### Electron affinity, minimum direct gap and ionisation energy across films with (11-20) faces

For 12 films with (11-20) faces, the electron affinity, minimum direct gap and ionisation energy were computed at the LDA level with CP2K. The table gives the results.

| crystal | crystal structure | film | electron affinity (eV) | minimum direct gap (eV) | ionisation energy (eV) |
|---|---|---|---|---|---|
| AgBr(11-20) | wurtzite | 13.1 Å | 4.967 | 1.36 | 6.3 |
| Mg2Zn5Cd3O10(11-20) | – | 8 Å, Mg at the surface | 4.715 | 1.08 | 5.8 |
| Hg2AsI(11-20) | R3m | 8.9 Å | 4.108 | 1.19 | 5.3 |
| Al2PN(11-20) | P3m1 | 8.6 Å | 3.992 | 1.13 | 5.1 |
| YAgSe2(11-20) | P3m1 | 4.1 Å | 3.925 | 1.84 | 5.6 |
| In2AsP(11-20) | P3m1 | 4.2 Å | 3.780 | 1.78 | 5.6 |
| ZnCdSe2(11-20) | P3m1 | 4.1 Å | 3.591 | 2.46 | 6.1 |
| CuCl(11-20) | wurtzite | 5.6 Å | 3.585 | 2.01 | 5.6 |
| Si5Ge(11-20) | P3m1 | 7.7 Å, H-capped | 3.432 | 1.17 | 4.6 |
| AlGaB2N4(11-20) | P3m1 | 7.2 Å | 3.181 | 2.17 | 5.3 |
| SiGe(11-20) | wurtzite | 7.8 Å, H-capped | 2.897 | 2.27 | 4.6 |
| LaCuO2(11-20) | R-3m | 3.9 Å | 2.039 | 2.56 | 4.5 |

AgBr(11-20) reaches the largest electron affinity in the table (4.967 eV), while LaCuO2(11-20) has the smallest (2.039 eV). As the electron affinity grows, the minimum direct gap tends to fall, though not in every case. Compare YAgSe2(11-20) and Si5Ge(11-20): the electron affinity is 3.925 eV for YAgSe2(11-20) and 3.432 eV for Si5Ge(11-20), while the minimum direct gap is 1.84 eV and 1.17 eV. Against the tendency, the minimum direct gap of YAgSe2(11-20) is larger. The comparison of AgBr(11-20) with Al2PN(11-20) gives one more exception. With 4.967 eV, the electron affinity of AgBr(11-20) is larger than the 3.992 eV of Al2PN(11-20), but the minimum direct gap of AgBr(11-20) is larger, 1.36 eV against 1.13 eV. With electron affinities of 3.992 eV and 3.925 eV, Al2PN(11-20) and YAgSe2(11-20) are close in electron affinity. Their minimum direct gaps differ clearly, at 1.13 eV and 1.84 eV.